## Band gap and volume per atom of crystals of space group Pmm2

Below are 8 crystals of space group Pmm2 with their band gap and volume per atom. All values were calculated in Quantum ESPRESSO 7.5 at the WC level.

| crystal | band gap (eV) | volume per atom (Å³) |
|---|---|---|
| LiAgSnSbAs | 0.00 | 24.63 |
| GaInAsP | 0.19 | 23.97 |
| YAgTeS | 0.21 | 24.63 |
| CaZr2PbO6 | 3.24 | 14.24 |
| GaBAsP | 0.00 | 16.63 |
| CaTi2PbO6 | 2.36 | 12.63 |
| NbCrN2 | 0.00 | 9.35 |
| AlGaAsP | 1.11 | 21.51 |

Sorting by band gap does not put the volume per atom in any recognisable order.